For 14 crystals that contain aluminium, the entropy at 298 K, linear thermal expansion coefficient at 300 K and Young's modulus given below were obtained from PET-OMAD-S calculations carried out in UPET.

```
crystal            entropy at 298 K (J/(K·mol of atoms))  linear thermal expansion at 300 K (×10⁻⁶/K)  Young's modulus (GPa)
AlBN2 (P-4m2)                                          8                                            3                    412
TiAl3N4 (Pm-3m)                                       11                                           11                    521
ScAl3N4 (Cm)                                          12                                            3                    203
AlB3P4 (P-43m)                                        14                                            4                    215
Al2GaInN4 (P-42m)                                     15                                            3                    224
Al2BAsP2 (I-4m2)                                      21                                            4                    124
TiTaAl6 (Cmmm)                                        24                                           12                    209
AlNi (CsCl type)                                      26                                           14                    163
Sc2Al5Rh (I4/mmm)                                     27                                           13                    171
ZnAlRh2 (P4/mmm)                                      28                                           10                    248
Al4Cu (I4/mmm)                                        29                                           15                     92
Al2CuIr (P4/mmm)                                      29                                           13                    189
Al3Pd5 (Cmmm)                                         32                                           12                    177
ScAlPd2 (Heusler)                                     35                                           14                     96
```

Linear thermal expansion coefficient at 300 K and Young's modulus are negatively correlated in this set: crystals whose linear thermal expansion coefficient at 300 K is larger mostly have a lower Young's modulus. TiAl3N4 and ScAl3N4 run counter to this tendency. With 11 ×10⁻⁶/K, TiAl3N4 has a larger linear thermal expansion coefficient at 300 K than ScAl3N4 with 3 ×10⁻⁶/K, but a higher Young's modulus: 521 GPa compared with 203 GPa. A further deviation concerns TiTaAl6. Its linear thermal expansion coefficient at 300 K is larger than that of Al2BAsP2 (12 ×10⁻⁶/K against 4 ×10⁻⁶/K), but its Young's modulus is nevertheless higher, at 209 GPa compared with 124 GPa for Al2BAsP2. Among these crystals, TiAl3N4 has the highest Young's modulus (521 GPa) and Al4Cu the lowest Young's modulus (92 GPa).